### Table of ionisation energy, electron affinity and band gap for films with (110) faces

For 16 films with (110) faces we calculated the ionisation energy, electron affinity and band gap with r2SCAN, using VASP 6.6.1, and the results are collected in the following table. All structures used here had first been relaxed with PBE.

```json
[
  {"crystal": "Sc3In2N5(110)", "crystal structure": "I4/mmm", "film": "9.2 Å", "ionisation energy (eV)": 4.276, "electron affinity (eV)": 3.3, "band gap (eV)": 1.003},
  {"crystal": "SiO2(110)", "crystal structure": "I-42d", "film": "10.7 Å", "ionisation energy (eV)": 8.521, "electron affinity (eV)": 4.3, "band gap (eV)": 4.223},
  {"crystal": "CdTe(110)", "crystal structure": "–", "film": "12 Å, Te at the surface", "ionisation energy (eV)": 5.551, "electron affinity (eV)": 3.9, "band gap (eV)": 1.645},
  {"crystal": "AgCl(110)", "crystal structure": "rock salt", "film": "11.9 Å", "ionisation energy (eV)": 5.936, "electron affinity (eV)": 4.4, "band gap (eV)": 1.529},
  {"crystal": "InP(110)", "crystal structure": "zinc blende", "film": "4.2 Å", "ionisation energy (eV)": 5.630, "electron affinity (eV)": 3.5, "band gap (eV)": 2.104},
  {"crystal": "PbTe(110)", "crystal structure": "rock salt", "film": "18.6 Å", "ionisation energy (eV)": 4.966, "electron affinity (eV)": 3.9, "band gap (eV)": 1.068},
  {"crystal": "Si(110)", "crystal structure": "diamond", "film": "13.6 Å, H-capped", "ionisation energy (eV)": 4.823, "electron affinity (eV)": 3.7, "band gap (eV)": 1.151},
  {"crystal": "SiC(110)", "crystal structure": "zinc blende", "film": "9.3 Å, H-capped", "ionisation energy (eV)": 5.287, "electron affinity (eV)": 2.9, "band gap (eV)": 2.411},
  {"crystal": "AlAs(110)", "crystal structure": "zinc blende", "film": "12.2 Å", "ionisation energy (eV)": 5.627, "electron affinity (eV)": 4.3, "band gap (eV)": 1.355},
  {"crystal": "Ge(110)", "crystal structure": "diamond", "film": "10.2 Å, H-capped", "ionisation energy (eV)": 4.561, "electron affinity (eV)": 3.7, "band gap (eV)": 0.874},
  {"crystal": "AlP(110)", "crystal structure": "zinc blende", "film": "7.8 Å", "ionisation energy (eV)": 6.053, "electron affinity (eV)": 4.3, "band gap (eV)": 1.785},
  {"crystal": "CaV2O6(110)", "crystal structure": "C2/m", "film": "6.9 Å", "ionisation energy (eV)": 7.771, "electron affinity (eV)": 4.7, "band gap (eV)": 3.118},
  {"crystal": "Sn(110)", "crystal structure": "diamond", "film": "4.7 Å, H-capped", "ionisation energy (eV)": 5.106, "electron affinity (eV)": 3.6, "band gap (eV)": 1.499},
  {"crystal": "LuAuSn(110)", "crystal structure": "half-Heusler", "film": "4.7 Å", "ionisation energy (eV)": 3.913, "electron affinity (eV)": 3.6, "band gap (eV)": 0.321},
  {"crystal": "CdS(110)", "crystal structure": "zinc blende", "film": "18.7 Å", "ionisation energy (eV)": 6.256, "electron affinity (eV)": 4.5, "band gap (eV)": 1.741},
  {"crystal": "Ba2YTaO6(110)", "crystal structure": "Fm-3m", "film": "9.0 Å", "ionisation energy (eV)": 5.492, "electron affinity (eV)": 2.8, "band gap (eV)": 2.712}
]
```

CaV2O6(110) has the largest electron affinity here, 4.7 eV, while Ba2YTaO6(110) has the smallest electron affinity, 2.8 eV. On the whole, the electron affinity goes up with the ionisation energy: where the ionisation energy is higher, the electron affinity tends to be larger too. The tendency does not hold everywhere. Compare InP(110) and PbTe(110): the ionisation energy is 5.630 eV for InP(110) and 4.966 eV for PbTe(110), while the electron affinity is 3.5 eV for InP(110) and 3.9 eV for PbTe(110), so the electron affinity of InP(110) is smaller.